### Overview of the calculated volume per atom and maximum zone-centre phonon frequency without LO shift of crystals of space group P3m1

The table collects the calculated volume per atom and maximum zone-centre phonon frequency without LO shift of 10 crystals of space group P3m1, obtained with r2SCAN as implemented in the unnamed code.

```json
[
  {"crystal": "GeSnC4", "volume per atom (Å³)": 11.38, "max. phonon at Γ, no LO shift (cm⁻¹)": 1151.5},
  {"crystal": "GaIn5SbN5", "volume per atom (Å³)": 17.60, "max. phonon at Γ, no LO shift (cm⁻¹)": 682.9},
  {"crystal": "GaInAs2N4", "volume per atom (Å³)": 13.78, "max. phonon at Γ, no LO shift (cm⁻¹)": 634.4},
  {"crystal": "HfWN", "volume per atom (Å³)": 13.58, "max. phonon at Γ, no LO shift (cm⁻¹)": 564.0},
  {"crystal": "Al2RhIr", "volume per atom (Å³)": 14.43, "max. phonon at Γ, no LO shift (cm⁻¹)": 388.6},
  {"crystal": "Mg2SeS", "volume per atom (Å³)": 24.43, "max. phonon at Γ, no LO shift (cm⁻¹)": 334.4},
  {"crystal": "Cd4TeSe2S", "volume per atom (Å³)": 29.46, "max. phonon at Γ, no LO shift (cm⁻¹)": 271.8},
  {"crystal": "Cd2SeS", "volume per atom (Å³)": 27.09, "max. phonon at Γ, no LO shift (cm⁻¹)": 260.6},
  {"crystal": "ZnCd3Se4", "volume per atom (Å³)": 27.29, "max. phonon at Γ, no LO shift (cm⁻¹)": 220.8},
  {"crystal": "AuPdSiSb", "volume per atom (Å³)": 19.56, "max. phonon at Γ, no LO shift (cm⁻¹)": 201.3}
]
```

The maximum zone-centre phonon frequency without LO shift is highest for GeSnC4 (1151.5 cm⁻¹) and lowest for AuPdSiSb (201.3 cm⁻¹). Across the table, a larger volume per atom mostly coincides with a lower maximum zone-centre phonon frequency without LO shift.

Counter to the trend, Cd4TeSe2S shows a maximum zone-centre phonon frequency without LO shift of 271.8 cm⁻¹, which is higher than the 201.3 cm⁻¹ found for AuPdSiSb, even though Cd4TeSe2S has the larger volume per atom (29.46 Å³ against 19.56 Å³). GaIn5SbN5 and HfWN likewise run counter to the trend, since for GaIn5SbN5 a larger volume per atom (17.60 Å³ versus 13.58 Å³) is accompanied by a higher maximum zone-centre phonon frequency without LO shift (682.9 cm⁻¹ versus 564.0 cm⁻¹). When the table is divided into the 4 crystals that contain selenium and the others, mean maximum zone-centre phonon frequencies without LO shift of 271.9 cm⁻¹ and 603.8 cm⁻¹ are found, respectively.